Computed surface energy and mean nearest-neighbour distance for a set of films with (110) faces

Below are 8 films with (110) faces with their surface energy and mean nearest-neighbour distance. Every value comes from a CHGNet 0.3.0+D3(BJ) calculation in the chgnet package.

```
crystal        crystal structure    film  surface energy (J/m²)  mean nearest-neighbour distance (Å)
Sc2Si2O7(110)               C2/m   5.0 Å                    1.0                                 1.71
TaBiO4(110)             I4_1/amd   8.0 Å                    0.8                                 1.94
BeSe(110)            zinc blende   7.2 Å                    0.7                                 2.13
GaP(110)             zinc blende   3.8 Å                    0.7                                 2.33
MgSiAs2(110)               I-42d  12.6 Å                    0.7                                 2.39
AlSb(110)            zinc blende  13.1 Å                    0.5                                 2.63
LiAgTe(110)         half-Heusler   6.9 Å                    0.4                                 2.75
ZnSe(110)            zinc blende   4.0 Å                    0.4                                 2.39
```

The mean nearest-neighbour distance and the surface energy tend to move in opposite directions: a larger mean nearest-neighbour distance usually comes with a lower surface energy. Compare AlSb(110) with ZnSe(110): a larger mean nearest-neighbour distance for AlSb(110) (2.63 Å against 2.39 Å) comes with a higher surface energy (0.5 J/m² against 0.4 J/m²). LiAgTe(110) has the largest mean nearest-neighbour distance in the table, 2.75 Å, and Sc2Si2O7(110) has the smallest, at 1.71 Å.